For each of 12 films that contain nitrogen, the table lists the mean nearest-neighbour distance, surface energy and band gap. These are computed values, obtained with LDA as implemented in CP2K.

| crystal | crystal structure | film | mean nearest-neighbour distance (Å) | surface energy (J/m²) | band gap (eV) |
|---|---|---|---|---|---|
| B3AsN2(100) | Imm2 | 5.7 Å | 1.5180 | 0.160 | 2.4 |
| CdSiN2(010) | Pna2_1 | 6.7 Å | 1.8037 | 2.099 | 1.5 |
| AlN(10-10) | wurtzite | 16.2 Å | 1.8373 | 2.494 | 3.0 |
| AlGaInN3(001) | P2_1 | 9.8 Å | 1.8858 | 2.191 | 1.7 |
| MgSnN2(11-20) | R3m | 6.8 Å | 1.9796 | 1.613 | 0.4 |
| Ti4CN3(010) | C2/m | 6.0 Å | 1.9834 | 3.581 | 0.0 |
| TiN(001) | rock salt | 8.4 Å | 2.0140 | 1.821 | 0.0 |
| Ti4CN(100) | I-4m2 | 6.2 Å | 2.0168 | 2.263 | 0.0 |
| Ti2N(001) | I4_1/amd | 8.7 Å | 2.0256 | 2.362 | 0.0 |
| InN(110) | zinc blende | 5.4 Å | 2.0792 | 1.669 | 0.6 |
| ScInN2(001) | I4_1/amd | 4.5 Å | 2.1718 | 1.214 | 0.0 |
| ZrN(001) | rock salt | 6.9 Å | 2.2013 | 1.806 | 0.0 |

Knowing the surface energy of a crystal in this table tells little about its band gap. Of the crystals in the table, Ti4CN3(010) has the highest surface energy (3.581 J/m²) and B3AsN2(100) the lowest (0.160 J/m²). Averaged over the 4 crystals that contain titanium, the surface energy is 2.507 J/m². The remaining crystals give a mean of 1.656 J/m².